For 7 crystals that contain molybdenum, we calculated the minimum direct gaps with PBE as implemented in FLEUR. The mean atomic mass in the table is not a result of the calculations. It follows directly from the chemical formula.

| crystal | structure | minimum direct gap (eV) | mean atomic mass (u) |
|---|---|---|---|
| Ba2CaMoO6 | Fm-3m | 2.2 | 50.7 |
| Sr2ZnMoO6 | Fm-3m | 2.3 | 43.3 |
| Sr2CaMoO6 | Fm-3m | 2.1 | 40.7 |
| LaMgTlMoO6 | F-43m | 1.7 | 56.0 |
| MoSn2 | P6_222 | 0.3 | 111.1 |
| Li6MoO6 | R-3 | 2.5 | 18.0 |
| LaTlCdMoO6 | F-43m | 1.9 | 64.8 |

On the whole, the minimum direct gap and the mean atomic mass move in opposite directions, with a larger minimum direct gap mostly matching a lower mean atomic mass. The tendency does not hold for Ba2CaMoO6 and Sr2CaMoO6. Although Ba2CaMoO6 has a larger minimum direct gap, 2.2 eV compared with 2.1 eV, its mean atomic mass of 50.7 u is higher than the 40.7 u of Sr2CaMoO6. Li6MoO6 shows the largest minimum direct gap, 2.5 eV. At the other end, MoSn2 has the smallest minimum direct gap, 0.3 eV.